# Crystals that contain cadmium: computed maximum zone-centre phonon frequency without LO shift, band gap and Young's modulus

Here are the calculated maximum zone-centre phonon frequency without LO shift, band gap and Young's modulus for 14 crystals that contain cadmium, obtained with LDA in CP2K 2026.2.

```
crystal               max. phonon at Γ, no LO shift (cm⁻¹)  band gap (eV)  Young's modulus (GPa)
Al2CdSnO6 (P-3m1)                                    839.4          0.000                 122.90
Al2Cd2Se5 (P-3m1)                                    460.5          0.296                  50.74
CdO (zinc blende)                                    353.7          0.000                  42.78
CdS (wurtzite)                                       302.1          0.928                  49.29
Cd2TeS (R3m)                                         266.2          0.000                  43.26
CdHgSeS (Pmm2)                                       260.1          0.000                  43.69
ZnCdSe2 (P3m1)                                       219.7          0.571                  57.94
ZnCdTe2 (R3m)                                        184.0          0.776                  51.70
CdSe (zinc blende)                                   177.1          0.373                  45.04
CdSnTeSe (Pm)                                        148.7          0.000                  54.47
CdPbI4 (P3m1)                                        143.3          1.733                  22.34
CdPbTeSe (R3m)                                       134.6          0.000                  65.85
Cd2Ge (antifluorite)                                 130.8          0.000                  31.89
CdSnTeSe (P4/mmm)                                    119.0          0.000                  72.54
```

In this table the band gap and the Young's modulus show no clear relation. These results say nothing about whether every crystal here can be made, and some exist only on paper.